## Point defects in crystals that contain palladium: calculated outward shift of the neighbours and maximum shift of a host atom

For 7 point defects in crystals that contain palladium, the outward shift of the neighbours and maximum shift of a host atom were calculated with LDA using VASP, and the results are given below.

| crystal | crystal structure | defect | mean outward shift of neighbours (Å) | max. shift of a host atom (Å) |
|---|---|---|---|---|
| HgPd2Sb | Heusler | Pd-on-Hg antisite, cell of 32 atoms | -0.04 | 0.09 |
| PdTeSe | P3m1 | Pd-on-Se antisite, cell of 27 atoms | 0.03 | 0.26 |
| PdPTe | Cm | Te-on-Pd antisite, cell of 24 atoms | 0.27 | 0.78 |
| ZnPd | R-3m | Zn-on-Pd antisite, cell of 32 atoms | -0.02 | 0.06 |
| SrPd5 | P6/mmm | Pd vacancy (6-fold site), cell of 35 atoms | -0.07 | 0.16 |
| HfPdSn | half-Heusler | Pd-on-Sn antisite, cell of 24 atoms | 0.05 | 0.05 |
| AuPd | R-3m | Pd-on-Au antisite, cell of 32 atoms | -0.02 | 0.02 |

Of all entries, the Te-on-Pd antisite in PdPTe has the largest outward shift of the neighbours, 0.27 Å, and the Pd vacancy in SrPd5 the smallest, -0.07 Å. Sorting by outward shift of the neighbours gives no clear order in maximum shift of a host atom.